This table holds calculated density of states near the Fermi level, density and mean nearest-neighbour distance for 14 crystals that contain zinc. The calculations were done in GPAW at the PBEsol level. Unlike the other columns, the mean atomic mass is taken from the formula, not from the calculations.

\begin{tabular}{lrrrrr}
\hline
crystal & structure & DOS within 0.2 eV of the Fermi level (states/eV per atom) & density (g/cm³) & mean nearest-neighbour distance (Å) & mean atomic mass (u) \\
\hline
ZnSnB4 & Pmmm & 0.220 & 6.04 & 2.0362 & 37.9 \\
ZnCu2PbS4 & I-42m & 0.263 & 5.42 & 2.3228 & 66.0 \\
Zn2SeS & P4/nmm & 0.241 & 5.88 & 2.4951 & 60.4 \\
ZnCu3 & Pmmm & 0.306 & 8.94 & 2.5345 & 64.0 \\
V2ZnAl & P4/mmm & 0.725 & 5.96 & 2.5912 & 48.6 \\
CaZn3Ga & I4mm & 0.383 & 5.54 & 2.6229 & 61.2 \\
ZnGa4 & P4/nbm & 0.357 & 6.41 & 2.6279 & 68.9 \\
Mn3Zn5Ag2 & P4/mmm & 0.526 & 8.57 & 2.6319 & 70.7 \\
LiZn & CsCl type & 0.305 & 4.26 & 2.6321 & 36.2 \\
LiZn7 & P-6m2 & 0.196 & 6.94 & 2.6663 & 58.1 \\
Zr6ZnPd & Pm-3 & 1.301 & 7.54 & 2.7787 & 89.9 \\
LuTaZnPt & P4mm & 0.678 & 14.38 & 2.7950 & 154.1 \\
Zn2SnTe2Se & P-3m1 & 0.198 & 6.89 & 2.8142 & 97.3 \\
Na6ZnGa2 & R-3m & 0.407 & 2.42 & 2.8834 & 38.1 \\
\hline
\end{tabular}

The density ranges from 2.42 g/cm³ for Na6ZnGa2 to 14.38 g/cm³ for LuTaZnPt. On the whole, a higher mean atomic mass goes together with a higher density in this table. The tendency does not hold for ZnCu2PbS4 and ZnSnB4. With 66.0 u against 37.9 u, ZnCu2PbS4 has the higher mean atomic mass, but with 5.42 g/cm³ against 6.04 g/cm³, its density is lower. Density equals mean atomic mass over volume per atom. The atoms of ZnCu2PbS4 are heavier than those of ZnSnB4, yet each occupies more room (20.2 Å³ against 10.4 Å³), and this is why ZnCu2PbS4 ends up the less dense of the two. The mean density is 4.79 g/cm³ for the 3 crystals that contain gallium and 7.35 g/cm³ for all others.